Point defects in crystals that contain lead, computed substitution energy and change in volume per atom

The table holds calculated substitution energy and change in volume per atom of 6 point defects in crystals that contain lead. Method: LDA. Program: VASP.

```
crystal    crystal structure                      defect  substitution energy (eV)  change in volume (%)
PbO                   P6_3mc  Sb-doped, cell of 32 atoms                     0.502                 -1.12
ZrTiPb2O6               P4mm   V-doped, cell of 40 atoms                     2.300                 -0.53
SnPbBi2O6                 R3  Ge-doped, cell of 40 atoms                    -0.440                 -0.29
PbO2                    Pbcn  Sb-doped, cell of 24 atoms                    -2.608                  0.20
Sn3PbTe4                Cmmm  Bi-doped, cell of 32 atoms                     0.689                  0.46
Ge6SnPb                 P3m1  Bi-doped, cell of 32 atoms                     0.669                  2.50
```

Here the change in volume per atom says little about the substitution energy. No clear trend is seen. Bi-doped Ge6SnPb has the largest change in volume per atom in the table, 2.50 %. The smallest change in volume per atom belongs to Sb-doped PbO, with -1.12 %.

The defects carry no charge. Their energies assume atoms are exchanged with the pure elements.